Computed values of lattice parameter c and volume per atom for crystals of space group C2 that contain oxygen

For 7 crystals of space group C2 that contain oxygen, the lattice parameter c and volume per atom given below were calculated with PBE, using ABINIT 10.8.3. As a rule, PBE slightly overestimates volumes and therefore slightly underestimates densities.

| crystal | c (Å) | volume per atom (Å³) |
|---|---|---|
| Na2AlInSi4O12 | 5.3847 | 11.21 |
| Si2GeO6 | 5.5719 | 13.63 |
| TiSi2O6 | 5.7688 | 15.35 |
| HfSi2O6 | 5.8757 | 16.17 |
| ZrSi2O6 | 5.8977 | 16.34 |
| Ti2GeO6 | 6.0922 | 18.20 |
| Mg2Te3C2O3 | 6.3779 | 24.40 |

Sorted by lattice parameter c, the crystals fall in exactly the same order as sorted by volume per atom. Moving one element down its group gives the series TiSi2O6 15.35 Å³, ZrSi2O6 16.34 Å³, HfSi2O6 16.17 Å³, along which the volume per atom shows no consistent direction. Of the crystals listed, Mg2Te3C2O3 has the largest volume per atom (24.40 Å³) and Na2AlInSi4O12 the smallest (11.21 Å³).